**Table of mean nearest-neighbour distance and band gap for crystals of three elements**

I calculated the mean nearest-neighbour distance and band gap of 9 crystals of three elements with rev-vdW-DF2, using VASP, and collected the results in the following table.

\begin{tabular}{lrrr}
\hline
crystal & structure & mean nearest-neighbour distance (Å) & band gap (eV) \\
\hline
Pt2TeSe3 & P3m1 & 2.6107 & 0.00 \\
BSbN2 & R3m & 1.7347 & 0.00 \\
ZrTeSe & P-6m2 & 2.8202 & 0.00 \\
Co2SeS & P3m1 & 2.1768 & 0.00 \\
Bi4Te3S3 & R3m & 2.9720 & 0.30 \\
ZnSn5O6 & P4mm & 2.1858 & 0.72 \\
WMoTe4 & Pmma & 2.7329 & 0.76 \\
BiSb3S8 & Cm & 2.3939 & 0.93 \\
SnPO3 & C2/m & 1.7043 & 1.90 \\
\hline
\end{tabular}

Within this set of crystals, mean nearest-neighbour distance and band gap showed no clear connection. BSbN2 (1.7347 Å) and SnPO3 (1.7043 Å) were nearly matched in mean nearest-neighbour distance, but not in band gap, where BSbN2 had 0.00 eV and SnPO3 had 1.90 eV.